I ran 9 crystals of space group Pm-3m through VASP at the PBE level. The table gives their volumes per atom. The mean atomic mass column comes straight from the formula, not from the calculations.

| crystal | mean atomic mass (u) | volume per atom (Å³) |
|---|---|---|
| AlFe3B | 41 | 10.81 |
| AlB3P4 | 23 | 11.65 |
| CaH4 | 9 | 14.61 |
| Li3TeH | 30 | 14.68 |
| Ag3WS4 | 79 | 17.66 |
| In3O2 | 75 | 22.04 |
| Pb4TeSe3 | 149 | 31.52 |
| Rb4Br3 | 83 | 55.24 |
| K4Ag | 53 | 82.09 |

Crystals with a larger volume per atom mostly have a higher mean atomic mass as well. It's a tendency, not a rule. Compare CaH4 with AlFe3B. CaH4 has a larger volume per atom (14.61 Å³ against 10.81 Å³). Its mean atomic mass, though, is lower: 9 u against 41 u. Keep in mind that PBE usually overestimates volumes slightly. The densities are then slightly low.